# Oxygen vacancies: defect formation energy, gap between filled and empty levels and maximum shift of a host atom

We report calculated defect formation energy, gap between filled and empty levels and maximum shift of a host atom for 8 oxygen vacancies. Calculations used rev-vdW-DF2 in VASP 6.6.1.

| crystal | crystal structure | defect | defect formation energy (eV) | gap between filled and empty levels (eV) | max. shift of a host atom (Å) |
|---|---|---|---|---|---|
| NiPO3 | C2/m | O vacancy (site 2 of 2), cell of 29 atoms | 2.1 | 0.4 | 1.33 |
| AlCoBi2O6 | Pmm2 | O vacancy (next to 2 Al), cell of 29 atoms | 2.8 | 0.1 | 0.98 |
| As3H5O10 | P-1 | O vacancy (site 2 of 5), cell of 35 atoms | 2.8 | 3.3 | 0.96 |
| MnH2O2 | C2/m | O vacancy, cell of 29 atoms | 3.5 | 1.2 | 1.09 |
| BiClO | P4/nmm | O vacancy, cell of 23 atoms | 4.1 | 1.6 | 0.27 |
| GeSnO2 | P4/nmm | O vacancy (next to 4 Ge), cell of 31 atoms | 4.2 | 0.2 | 0.06 |
| WMoO4 | P-6m2 | O vacancy (next to 3 Mo), +2% biaxial strain in the (0001) plane, cell of 23 atoms | 4.7 | 0.0 | 0.06 |
| MgO | rock salt | O vacancy, cell of 31 atoms | 7.2 | 3.2 | 0.01 |

The data give no consistent trend linking gap between filled and empty levels to defect formation energy. Among the listed crystals, gap between filled and empty levels is largest for the O vacancy in As3H5O10 (3.3 eV) and smallest for the O vacancy in WMoO4 (0.0 eV). Defects are treated in the neutral charge state. Formation energies are given relative to the pure elements as reservoirs.